Computed bulk modulus, elastic constant C11 and Young's modulus for a set of crystals that contain nitrogen

The following table holds results for 6 crystals that contain nitrogen, namely their bulk modulus, elastic constant C11 and Young's modulus. These were computed with BEEF-vdW in VASP 6.6.1.

| crystal | structure | bulk modulus (GPa) | C11 (GPa) | Young's modulus (GPa) |
|---|---|---|---|---|
| Ti4C3N | Pm-3m | 257.0 | 538.98 | 467.48 |
| MgHf3N4 | Pm-3m | 244.3 | 520.43 | 431.94 |
| Hf3CuN4 | Pm-3m | 248.0 | 468.64 | 350.68 |
| Hf3CdN4 | Pm-3m | 233.2 | 457.14 | 347.55 |
| MgZn3C4N8 | R-3m | 100.4 | 130.89 | 89.55 |
| MgSn3C4N8 | R-3m | 62.8 | 83.59 | 63.66 |

The elastic constant C11 mostly follows the bulk modulus, so that a higher bulk modulus tends to come with a higher elastic constant C11. One exception is Hf3CuN4 compared with MgHf3N4: its bulk modulus is higher, 248.0 GPa against 244.3 GPa, but its elastic constant C11 of 468.64 GPa is lower than the 520.43 GPa of MgHf3N4. The two ends of the bulk modulus column are Ti4C3N, whose value of 257.0 GPa is the highest, and MgSn3C4N8, whose value of 62.8 GPa is the lowest. Among the crystals, 3 contain magnesium. Their mean bulk modulus is 135.8 GPa, compared with 246.1 GPa for the remaining ones.